Calculations with PET-OMat-S in UPET 0.3.1 gave the transverse speed of sound, density and elastic constant C13 of 6 crystals that contain oxygen. These values are collected in the table.

```
crystal   structure  transverse speed of sound (km/s)  density (g/cm³)  C13 (GPa)
MoSeO2       P4/mmm                             3.913              4.7         22
Ag6WSiO8         R3                             1.337              6.4         49
MnAs2O6       P-31m                             3.590              5.1         57
ZnCdO2       P4/mmm                             2.582              7.2        112
Li2TaPO6        R-3                             4.638              5.9        134
MnPtO3          R3c                             2.563              8.6        136
```

The density is highest for MnPtO3 and lowest for MoSeO2. The values are 8.6 g/cm³ and 4.7 g/cm³. Crystals with a higher elastic constant C13 mostly have a higher density as well. MnAs2O6 is an exception. Its elastic constant C13 is higher than that of Ag6WSiO8, 57 GPa against 49 GPa. Yet its density is lower, 5.1 g/cm³ against 6.4 g/cm³. Compare Li2TaPO6 and MnPtO3. Their elastic constant C13 is close, at 134 GPa and 136 GPa. Their density is far apart, at 5.9 g/cm³ and 8.6 g/cm³.